Results for point defects in crystals that contain titanium: change in volume per atom, gap between filled and empty levels and distance to the site's neighbours

We calculated the change in volume per atom, gap between filled and empty levels and distance to the site's neighbours of 6 point defects in crystals that contain titanium with HISS in the unnamed plane-wave code and give the results in the table.

```
crystal,crystal structure,defect,change in volume (%),gap between filled and empty levels (eV),mean distance to neighbours (Å)
TiO2,I4_1/amd,25% Pd,0.408,3.6,1.96
CaTiGeO5,C2/c,"P-doped, cell of 32 atoms",4.353,2.5,2.15
SrTiO3,I4/mcm,"S-doped, cell of 40 atoms",3.402,3.5,2.28
TiZnO3,R-3,"Hg-doped, cell of 40 atoms",2.288,5.3,2.31
TiFe4Si3,P4/mmm,"Sn-doped, cell of 32 atoms",2.763,1.6,2.44
Sr2TiO4,I4/mmm,12.5% Se,30.230,3.8,3.02
```

The gap between filled and empty levels ranges from 1.6 eV for Sn-doped TiFe4Si3 up to 5.3 eV for Hg-doped TiZnO3. Knowing the gap between filled and empty levels of a crystal in this set says little about its change in volume per atom.